**Calculated distance to the site's neighbours and change in volume per atom of point defects in crystals that contain zirconium**

This table holds calculated distance to the site's neighbours and change in volume per atom for 6 point defects in crystals that contain zirconium. The method is SevenNet-0+D3(BJ), and the program is SevenNet.

| crystal | crystal structure | defect | mean distance to neighbours (Å) | change in volume (%) |
|---|---|---|---|---|
| ZrSiTe | P4/nmm | P-doped, cell of 48 atoms | 2.6073 | -1.157 |
| ZrSe2 | CdI2 type | P-doped, +0.75% biaxial strain in the (0001) plane, cell of 27 atoms | 2.5821 | -0.257 |
| ZrHfSe3S | P3m1 | Te-doped, cell of 24 atoms | 2.8623 | 1.613 |
| ZrO2 | P4_2/mnm | 25% F | 2.3111 | 3.743 |
| Zr3HfO8 | P-4m2 | 16.7% La | 2.3567 | 6.227 |
| ZrTiPb2O6 | Pmm2 | 16.7% P | 2.6830 | 16.711 |

The change in volume per atom does not follow the distance to the site's neighbours in any clear way.